### Crystals of two elements and their calculated shortest interatomic distances

For 10 crystals of two elements, I computed the shortest interatomic distances with the unnamed plane-wave code at the PBEsol level, and the results are collected in the following table. The mean atomic mass is fixed by the formula of each crystal and is therefore not a calculated result.

```
crystal             shortest distance (Å)  mean atomic mass (u)
Fe8N (I4/mmm)                       1.802                    51
Ge3N4 (P6_3/m)                      1.835                    39
MoN (rock salt)                     2.147                    55
MnSi (P2_13)                        2.259                    42
Mn2Ge (P6_3/mmc)                    2.373                    61
CrIr3 (Cu3Au type)                  2.671                   157
YbSi2 (fluorite)                    2.747                    76
ScCu (CsCl type)                    2.780                    54
SnAs (rock salt)                    2.857                    97
Ca2Si (Pnma)                        2.955                    36
```

The shortest interatomic distance does not follow the mean atomic mass in any evident way here. Taking the 3 crystals that contain nitrogen as a group, I obtain a mean shortest interatomic distance of 1.928 Å, against 2.663 Å for all other entries.